# Crystals that contain sodium compared by Poisson's ratio and elastic constant C33

The table below lists the Poisson's ratio and elastic constant C33 of 12 crystals that contain sodium, calculated with PET-OMat-S in UPET 0.3.1.

```
crystal             Poisson's ratio  C33 (GPa)
NaBiTe2 (P3m1)               0.3947      17.88
Na2Be3S4 (P-6m2)             0.2823      42.31
NaZnAs (P4/nmm)              0.2546      60.36
NaSi5 (P-42_1m)              0.2274     126.61
NaYNi4Si2 (P-6m2)            0.2619      70.07
NaSmS2 (P4/mmm)              0.2657     183.55
NaLaSbI (P4/mmm)             0.2850      64.35
Na6ZnSe3S (P6_3mc)           0.3119      39.84
NaGaS2 (I-42d)               0.3272      31.01
NaGdInHg (P4/nmm)            0.2901      50.86
NaMgAs (P4/nmm)              0.2527      60.61
NaCuS (P4/nmm)               0.2781      75.89
```

Elastic constant C33 ranges from 17.88 GPa for NaBiTe2 up to 183.55 GPa for NaSmS2. Crystals with a higher Poisson's ratio mostly have a lower elastic constant C33, though not in every case. One exception: NaSmS2 has the higher Poisson's ratio (0.2657 against 0.2527 for NaMgAs), yet its elastic constant C33 (183.55 GPa) is higher than that of NaMgAs (60.61 GPa).